### The minimum optical phonon frequency and elastic constant C12 of crystals with the Heusler structure that contain molybdenum

Here are the minimum optical phonon frequency and elastic constant C12 I calculated for 11 crystals with the Heusler structure that contain molybdenum, using PBEsol as implemented in the unnamed plane-wave code.

```
crystal,min. optical phonon at Γ (cm⁻¹),C12 (GPa)
RuWMo2,-58.8,249.95
LiTa2Mo,106.0,144.84
Ta2ZnMo,118.5,195.65
AlNi2Mo,142.7,209.13
AlRu2Mo,149.1,218.15
TaW2Mo,168.5,190.83
TiNbMo2,179.7,157.44
Ti2RuMo,183.3,139.58
Ti2CuMo,185.2,134.92
NbWMo2,187.8,161.50
V2FeMo,228.2,135.94
```

RuWMo2 comes out with the highest elastic constant C12 in the table (249.95 GPa), and Ti2CuMo with the lowest elastic constant C12 (134.92 GPa). The minimum optical phonon frequency and the elastic constant C12 broadly run against each other here, so that a higher minimum optical phonon frequency usually comes with a lower elastic constant C12. Not every pair fits, though. AlRu2Mo has a minimum optical phonon frequency of 149.1 cm⁻¹ and LiTa2Mo one of 106.0 cm⁻¹, so AlRu2Mo is the one with the higher minimum optical phonon frequency, and still its elastic constant C12 of 218.15 GPa is higher than the 144.84 GPa of LiTa2Mo. The same happens with NbWMo2 and Ti2RuMo. At 187.8 cm⁻¹, NbWMo2 has a higher minimum optical phonon frequency than Ti2RuMo (183.3 cm⁻¹), but its elastic constant C12 (161.50 GPa) is still higher than that of Ti2RuMo (139.58 GPa). Among the crystals that contain titanium, of which there are 3, the mean elastic constant C12 comes to 143.98 GPa. The other crystals have a mean of 188.25 GPa. The phonon frequencies below follow the usual convention, so a negative value stands for an imaginary frequency. Any such value tells us the structure is not stable as it stands.